This table holds calculated values, not measured ones: the minimum direct gaps of 9 crystals that contain nitrogen, obtained with optB88-vdW in VASP 6.6.1. All structures come from an earlier relaxation with PBE. The mean atomic mass is given by the formula and does not depend on the calculations.

```
crystal,structure,minimum direct gap (eV),mean atomic mass (u)
Si3Ge3N8,Pm,3.037,29.59
TaNO,P2_1/c,2.156,70.32
SiGeN2O,Cm,3.267,28.95
La3Ge2N3O4,Immm,0.686,55.67
Zr3Si3N8,P-6,2.167,33.57
Si3Ge2SnN8,Pm,2.319,32.88
Al3In2BN6,P3m1,0.235,33.79
AlIn2N3,P6_3mc,0.412,49.77
La3Ti2N3O4,Immm,1.054,51.54
```

A larger minimum direct gap usually goes with a lower mean atomic mass here. The tendency does not hold for TaNO and Al3In2BN6. The minimum direct gap of TaNO is 2.156 eV and that of Al3In2BN6 is 0.235 eV, but the mean atomic mass of TaNO, 70.32 u, is higher than the 33.79 u of Al3In2BN6. A similar minimum direct gap does not guarantee a similar mean atomic mass. TaNO has 2.156 eV and Zr3Si3N8 has 2.167 eV, but their mean atomic masses are 70.32 u and 33.57 u.